### Point defects in crystals that contain silver and their calculated change in volume per atom, distance to the site's neighbours and gap between filled and empty levels

We have now completed HSE06 calculations in the unnamed plane-wave code for 14 point defects in crystals that contain silver, and the table below gives the resulting change in volume per atom, distance to the site's neighbours and gap between filled and empty levels for each of them.

| crystal | crystal structure | defect | change in volume (%) | mean distance to neighbours (Å) | gap between filled and empty levels (eV) |
|---|---|---|---|---|---|
| In4CuAg3Te8 | P-4 | Si-doped, cell of 32 atoms | -0.883 | 2.68 | 0.000 |
| GaCd2AgTe4 | I-42m | Zn-doped, cell of 32 atoms | -0.345 | 2.66 | 0.000 |
| ZnCuAgSnSe4 | I-4 | Hf-doped, cell of 32 atoms | -0.106 | 2.53 | 1.168 |
| Ag2O3 | Fdd2 | 8.33% In | 0.231 | 2.14 | 1.761 |
| In3AgP2Te2 | P-4m2 | 12.5% Ge | 0.507 | 2.60 | 0.000 |
| ZnAg2I4 | Pmn2_1 | Cd-doped, cell of 28 atoms | 1.353 | 2.81 | 3.168 |
| CdAg2SnSeS3 | Cm | 8.33% Cl | 1.469 | 2.78 | 0.000 |
| Ag2GeS3 | Cmc2_1 | Sn-doped, cell of 36 atoms | 1.577 | 2.41 | 1.620 |
| BeAg2SnSe4 | I-4 | Bi-doped, cell of 32 atoms | 1.817 | 2.51 | 0.624 |
| GaAgSe2 | I-42d | Cl-doped, cell of 32 atoms | 1.868 | 2.80 | 0.000 |
| CdAg2GeTe2Se2 | C2 | Pb-doped, cell of 32 atoms | 2.450 | 3.01 | 0.000 |
| Ag3AsS4 | Pmn2_1 | Bi-doped, cell of 32 atoms | 2.508 | 2.46 | 1.024 |
| AlAgS2 | P3m1 | 5.56% Te | 2.813 | 2.61 | 2.371 |
| VAg3Te4 | P-43m | Na-doped, cell of 32 atoms | 3.519 | 2.96 | 1.265 |

The change in volume per atom ranges from -0.883 % for Si-doped In4CuAg3Te8 up to 3.519 % for Na-doped VAg3Te4. No consistent trend links the gap between filled and empty levels to the change in volume per atom across these crystals.